### Films with (100) faces with their calculated minimum direct gap, ionisation energy and electron affinity

This table gives calculated minimum direct gap, ionisation energy and electron affinity for 6 films with (100) faces. The method is LDA+U, and the calculations were done in SIESTA. Relaxation of the structures was done earlier, using PBEsol.

```
crystal,crystal structure,film,minimum direct gap (eV),ionisation energy (eV),electron affinity (eV)
TiGeO4(100),Pmn2_1,5.8 Å,3.01,8.0,5.04
TiSiO4(100),Cmmm,9.4 Å,0.98,7.9,6.87
ZrTiO4(100),I-4m2,3.9 Å,4.03,7.3,3.50
Sr2ZrTiO6(100),I4/m,5.6 Å,3.97,5.3,1.41
Sr2HfTiO6(100),I4/m,5.6 Å,3.90,5.3,1.43
Ti2O3(100),Pnma,3.9 Å,0.54,4.6,4.09
```

The electron affinity ranges from 1.41 eV for Sr2ZrTiO6(100) to 6.87 eV for TiSiO4(100). Where the electron affinity is larger, the minimum direct gap is mostly smaller. Compare TiGeO4(100) with Ti2O3(100). With 5.04 eV against 4.09 eV, TiGeO4(100) has the larger electron affinity. Its minimum direct gap, however, is larger, at 3.01 eV against 0.54 eV.